Listed below are 13 crystals of three elements together with their minimum optical phonon frequency, volume per atom and maximum zone-centre phonon frequency without LO shift. These values were obtained from PBE calculations in VASP.

| crystal | structure | min. optical phonon at Γ (cm⁻¹) | volume per atom (Å³) | max. phonon at Γ, no LO shift (cm⁻¹) |
|---|---|---|---|---|
| AlInO3 | R32 | 142.9 | 10.91 | 650.9 |
| CoNi2Pd | P4/mmm | 115.8 | 12.09 | 262.3 |
| TiGeO3 | R-3 | 112.6 | 15.67 | 665.4 |
| VTlC2 | R3m | 104.1 | 14.81 | 768.3 |
| SrTaO3 | cubic perovskite | 84.0 | 13.44 | 608.2 |
| Al5As3P2 | R3m | 55.0 | 22.43 | 441.0 |
| ZnSnCl6 | R-3 | 48.2 | 24.46 | 287.6 |
| Li2BrCl | P4/mmm | 23.5 | 19.03 | 245.9 |
| Pb6TeSe5 | P3m1 | 18.9 | 37.92 | 141.8 |
| Ge2SeS | Pmmn | -112.0 | 22.55 | 247.5 |
| Sn2TeS | P4/mmm | -116.5 | 29.32 | 99.5 |
| Na4NCl | P-6m2 | -128.3 | 21.75 | 304.4 |
| ScZn3B | Pm-3m | -137.6 | 15.07 | 513.1 |

The data indicate that maximum zone-centre phonon frequency without LO shift and volume per atom tend to move in opposite directions. A higher maximum zone-centre phonon frequency without LO shift is mostly accompanied by a smaller volume per atom. The tendency is not followed by TiGeO3 and CoNi2Pd. Here TiGeO3 has the higher maximum zone-centre phonon frequency without LO shift, 665.4 cm⁻¹ compared with 262.3 cm⁻¹, while its volume per atom of 15.67 Å³ is larger than the value of 12.09 Å³ for CoNi2Pd.

With PBE, volumes generally come out slightly too large, which makes the densities slightly too low. In the table of phonon frequencies, negative entries denote imaginary frequencies, which indicate that the structure is not stable in this form.